# Results for crystals that contain oxygen: net spin moment per atom and degree of spin polarisation near the Fermi level

Listed here are net spin moment per atom and degree of spin polarisation near the Fermi level for 16 crystals that contain oxygen. They were obtained from calculations with FLEUR MaX-R8.1 at the LDA level. Geometry relaxation had been carried out with PBEsol and was not repeated here. The mean atomic mass is not a calculated quantity. It follows directly from the chemical formula.

| crystal | net moment per atom (μB) | degree of spin polarisation (%) | mean atomic mass (u) |
|---|---|---|---|
| Pr2O3 (P-3m1) | 0.800 | 100.00 | 65.96 |
| Pr2SeO2 (P-3m1) | 0.800 | 100.00 | 78.56 |
| Sm2O3 (P-3m1) | 2.000 | 100.00 | 69.74 |
| PrGaO3 (cubic perovskite) | 0.400 | 100.00 | 51.73 |
| PrO2 (fluorite) | 0.333 | 100.00 | 57.64 |
| SmO (rock salt) | 2.884 | 95.39 | 83.18 |
| SrEuTi2O6 (I-42m) | 0.675 | 87.18 | 43.13 |
| Li2CoGeO4 (P2/m) | 0.369 | 74.84 | 26.18 |
| La2CoO4 (I4/mmm) | 0.219 | 70.56 | 57.25 |
| Sr2HfRuO6 (I4/m) | 0.186 | 54.39 | 55.08 |
| Ba2CeRuO6 (Fm-3m) | 0.185 | 54.33 | 61.18 |
| Ba2TaRuO6 (Fm-3m) | 0.091 | 49.36 | 65.27 |
| SrNiO2 (P4/mmm) | 0.116 | 49.22 | 44.58 |
| Ba2NbFeO6 (P4/mmm) | 0.365 | 39.96 | 51.94 |
| VMnO4 (Cmmm) | 0.474 | 36.76 | 28.31 |
| Ba2CaOsO6 (Fm-3m) | 0.034 | 9.34 | 60.10 |

Crystals with a larger net spin moment per atom tend to have a higher degree of spin polarisation near the Fermi level as well, though not in every case. The tendency does not hold for VMnO4 compared with La2CoO4. With a larger net spin moment per atom (0.474 μB, against 0.219 μB for La2CoO4), VMnO4 has a lower degree of spin polarisation near the Fermi level, 36.76 % against 70.56 %. The net spin moment per atom ranges from 0.034 μB for Ba2CaOsO6 to 2.884 μB for SmO.